Computed work function and density of states near the Fermi level in films with (11-20) faces

I ran HSE06 calculations in VASP 6.6.1 for 11 films with (11-20) faces. The table gives the resulting work function and density of states near the Fermi level for each of them. All calculations start from structures relaxed with another method, r2SCAN.

| crystal | crystal structure | film | work function (eV) | DOS within 0.2 eV of the Fermi level (states/eV per atom) |
|---|---|---|---|---|
| TiTaCN(11-20) | R3m | 4.6 Å | 3.794 | 0.26 |
| In3Pd2(11-20) | P-3m1 | 9.1 Å | 4.379 | 0.30 |
| BaSi2(11-20) | CdI2 type | 10.1 Å | 2.998 | 0.19 |
| ZnCuTe2(11-20) | P3m1 | 8.3 Å | 5.611 | 0.24 |
| TaNbC(11-20) | P3m1 | 6.2 Å | 3.307 | 0.50 |
| InAgSe2(11-20) | R-3m | 5.9 Å | 4.880 | 0.14 |
| In2TeSe(11-20) | R-3m | 4.2 Å | 4.918 | 0.28 |
| HfBe2(11-20) | P6/mmm | 5.6 Å | 4.433 | 0.47 |
| CaSi2(11-20) | R-3m | 7.7 Å | 3.525 | 0.17 |
| ScAuSi(11-20) | P-6m2 | 6.3 Å | 4.397 | 0.32 |
| AlB2(11-20) | P6/mmm | 7.5 Å | 4.984 | 0.15 |

The highest density of states near the Fermi level in the table belongs to TaNbC(11-20) (0.50 states/eV per atom), the lowest to InAgSe2(11-20) (0.14 states/eV per atom). Among these crystals, knowing the density of states near the Fermi level tells me little about the work function.